### Calculated density, lattice parameter a and minimum direct gap for crystals of space group I-42d

SIESTA was used to calculate density, lattice parameter a and minimum direct gap at the PBEsol+D3 level for 9 crystals of space group I-42d, and the table reports the values obtained. Mean atomic masses are obtained from the formulas, not from the calculations.

| crystal | density (g/cm³) | mean atomic mass (u) | a (Å) | minimum direct gap (eV) |
|---|---|---|---|---|
| GaAgTe2 | 6.13 | 108.2 | 6.238 | 0.39 |
| GaCuTe2 | 6.09 | 97.1 | 5.960 | 0.48 |
| CdSiAs2 | 5.11 | 72.6 | 5.875 | 0.77 |
| AlCuTe2 | 5.41 | 86.4 | 5.970 | 1.41 |
| MgCdSe2 | 4.54 | 73.7 | 5.981 | 1.68 |
| MgCdTe2 | 4.87 | 98.0 | 6.432 | 1.70 |
| CuPN2 | 5.37 | 30.6 | 4.425 | 1.96 |
| AlAgS2 | 4.05 | 49.7 | 5.617 | 2.09 |
| GeS2 | 3.42 | 45.6 | 5.271 | 2.32 |

Of all entries, GaAgTe2 has the highest density, 6.13 g/cm³, and GeS2 the lowest, 3.42 g/cm³. In general, where the density is higher, the minimum direct gap is smaller. CuPN2 and MgCdSe2 deviate from this tendency. CuPN2 has the higher density of the two (5.37 g/cm³ against 4.54 g/cm³), yet its minimum direct gap is larger than that of MgCdSe2 (1.96 eV against 1.68 eV).